# The density and volume per atom of crystals that contain arsenic

The table below lists the density and volume per atom of 9 crystals that contain arsenic, all calculated with MS2 in GPAW 26.7.0.

```
crystal      structure  density (g/cm³)  volume per atom (Å³)
NaBeAs        P6_3/mmc            3.181                18.604
AlGa2AsP2         P3m1            3.925                21.384
Ga3AsP2           P3m1            4.467                21.438
MgGeAsP     I2_12_12_1            3.613                23.308
Ga4SbAs3         P-43m            5.338                24.318
AlInAs2          P-4m2            4.777                25.347
InAs       zinc blende            5.593                28.169
LaAlAsP           P3m1            3.990                28.278
In2SbAs           P3m1            5.661                31.263
```

The density and the volume per atom tend to rise together: most crystals with a higher density also have a larger volume per atom. The comparison of Ga4SbAs3 with LaAlAsP runs against this pattern. Although Ga4SbAs3 has a higher density (5.338 g/cm³ versus 3.990 g/cm³), its volume per atom of 24.318 Å³ is smaller than that of LaAlAsP (28.278 Å³). Density is obtained by dividing the mean atomic mass by the volume per atom. If the mass is given in u and the volume in Å³, the result is converted to g/cm³ by multiplying by 1.6605. The values of volume per atom span the interval between NaBeAs, at 18.604 Å³, and In2SbAs, at 31.263 Å³.

It should be kept in mind that such calculations do not establish whether each of these crystals can be synthesized. Some are known only as theoretical structures.